Lattice parameter c and mean nearest-neighbour distance across a set of crystals of space group C222 that contain copper

This table covers 8 crystals of space group C222 that contain copper. For each crystal it gives lattice parameter c and mean nearest-neighbour distance. The values come from PBEsol calculations run in SIESTA 5.4.2.

```
crystal	c (Å)	mean nearest-neighbour distance (Å)
Mg3Cu5	5.248	2.58
Mg3Cu3Ag2	5.455	2.68
Mg3Cu2Ag3	5.510	2.72
Mg3CuAg4	5.587	2.75
NiCuSn8	6.319	2.72
CuPdSn8	6.366	2.78
In8CuAu	6.369	2.76
CuAgSn8	6.468	2.79
```

In this table, a larger mean nearest-neighbour distance tends to go with a larger lattice parameter c. The tendency has exceptions. Mg3CuAg4 and NiCuSn8 are an example of an exception. Although the mean nearest-neighbour distance of Mg3CuAg4 is larger, at 2.75 Å against 2.72 Å, its lattice parameter c is smaller, at 5.587 Å against 6.319 Å. Averaged over the 4 crystals that contain magnesium, the lattice parameter c is 5.450 Å. Averaged over the others, it is 6.380 Å.